**Calculated density and mean nearest-neighbour distance for crystals that contain oxygen**

The following 15 crystals that contain oxygen were calculated with MACE-MPA-0. The program was MACE. The table shows their density and mean nearest-neighbour distance. One column differs in kind. The mean atomic mass follows from the formula and is not a calculated result.

```
crystal              density (g/cm³)  mean atomic mass (u)  mean nearest-neighbour distance (Å)
Ba3HfPb2O9 (P4/mmm)            8.010                    77                               2.3070
ScBiO3 (P3m1)                  7.333                    60                               2.2132
Rb2TaNbO6 (Fm-3m)              6.577                    54                               2.2077
LuTaGe2O6 (Fm-3m)              7.066                    60                               2.1876
NaTi2O3 (P-3m1)                4.394                    28                               2.1488
Mg3CdO4 (C2/m)                 4.847                    31                               2.1310
KLaRu2O6 (I-42m)               6.333                    48                               2.1183
Zr2HfNbO8 (I-42m)              7.030                    48                               2.0400
AlBiO3 (I4/mcm)                8.474                    57                               2.0370
ZrTiO4 (P-4m2)                 5.080                    34                               1.9952
W3MoO12 (I4mm)                 6.009                    52                               1.8675
Zn4Si3GeO12 (R3)               5.607                    31                               1.8512
Y2SiGeO7 (Cm)                  4.218                    36                               1.7970
V2O5 (C2/c)                    3.971                    26                               1.7361
Zn2P2O7 (C2/m)                 4.100                    28                               1.6305
```

- Among these crystals, the density of AlBiO3 is highest, namely 8.474 g/cm³. That of V2O5 is lowest, namely 3.971 g/cm³.
- Crystals with a higher density tend to have a higher mean atomic mass as well. The rule is not strict.
- Not every pair follows this. Zn4Si3GeO12 has a density of 5.607 g/cm³, and Y2SiGeO7 one of 4.218 g/cm³. The mean atomic mass of Zn4Si3GeO12 is lower, however, at 31 u compared with 36 u.
- Why is Y2SiGeO7 less dense than Zn4Si3GeO12, when its atoms are heavier? The answer lies in the volume per atom, 13.98 Å³ for Y2SiGeO7 and 9.04 Å³ for Zn4Si3GeO12. Density is mean atomic mass divided by this volume.